## Computed band gap, shear modulus and bulk modulus for crystals that contain sodium

This report covers 7 crystals that contain sodium. Their band gap, shear modulus and bulk modulus were obtained from PBEsol+D3 calculations carried out in SIESTA and are given in the following table.

| crystal | band gap (eV) | shear modulus (GPa) | bulk modulus (GPa) |
|---|---|---|---|
| K3NaH4 (Pm-3m) | 2.01 | 12 | 16 |
| CsNaGeF6 (F-43m) | 5.57 | 16 | 36 |
| NaH (rock salt) | 3.70 | 21 | 23 |
| NaAgBr2 (R-3m) | 2.30 | 13 | 35 |
| KNaH2 (P4/mmm) | 2.30 | 14 | 18 |
| KNa3H4 (Pm-3m) | 2.76 | 16 | 19 |
| NaClO3 (P2_1/m) | 4.68 | 17 | 36 |

In general, the larger the band gap, the higher the bulk modulus, with some exceptions. KNa3H4 and NaAgBr2 form an exception: the larger band gap belongs to KNa3H4 (2.76 eV, compared with 2.30 eV), whereas its bulk modulus (19 GPa) is lower than that of NaAgBr2 (35 GPa).

The largest band gap in the table belongs to CsNaGeF6 (5.57 eV), the smallest to K3NaH4 (2.01 eV). The 3 crystals that contain potassium have a mean band gap of 2.36 eV, compared with 4.06 eV for the others.